We used GPAW with WC to calculate the densities of states near the Fermi level of 16 crystals that contain iridium. The table shows the values. Structural relaxation had been done with PBE before these calculations. The mean atomic mass needs no calculation. It follows from the formula.

| crystal | DOS within 0.2 eV of the Fermi level (states/eV per atom) | mean atomic mass (u) |
|---|---|---|
| Pd2PtIrSi4 (Pm) | 0.24 | 89 |
| ZrIr2 (cubic Laves) | 0.97 | 159 |
| AgIr (WC type) | 1.26 | 150 |
| CoNiIr2Si4 (Pm) | 0.30 | 77 |
| Co2Ir (C2/m) | 1.45 | 103 |
| IrMo (Pmma) | 0.70 | 144 |
| AlAgPtIr (P4mm) | 0.67 | 131 |
| NiIrSiGe (Pmn2_1) | 0.19 | 88 |
| Sr2Ta2GaIr4 (C2/m) | 0.51 | 153 |
| IrSn4 (Ccce) | 0.41 | 133 |
| Sr2Zr2GaIr4 (C2/m) | 0.59 | 133 |
| SrIr2 (cubic Laves) | 1.09 | 157 |
| IrWO4 (Cmmm) | 0.29 | 73 |
| LaIr3Si2 (P6/mmm) | 0.32 | 129 |
| TiTaIr4 (F-43m) | 1.33 | 166 |
| CaIr2 (cubic Laves) | 1.01 | 142 |

The mean atomic mass tends to be higher in crystals whose density of states near the Fermi level is higher. Co2Ir and Sr2Ta2GaIr4 go against this tendency. The density of states near the Fermi level of Co2Ir is higher (1.45 states/eV per atom against 0.51 states/eV per atom), yet its mean atomic mass is lower (103 u against 153 u). The mean density of states near the Fermi level is 0.26 states/eV per atom over the 4 crystals that contain silicon and 0.86 states/eV per atom over the remaining ones. Of all entries, Co2Ir has the highest density of states near the Fermi level (1.45 states/eV per atom). NiIrSiGe has the lowest (0.19 states/eV per atom).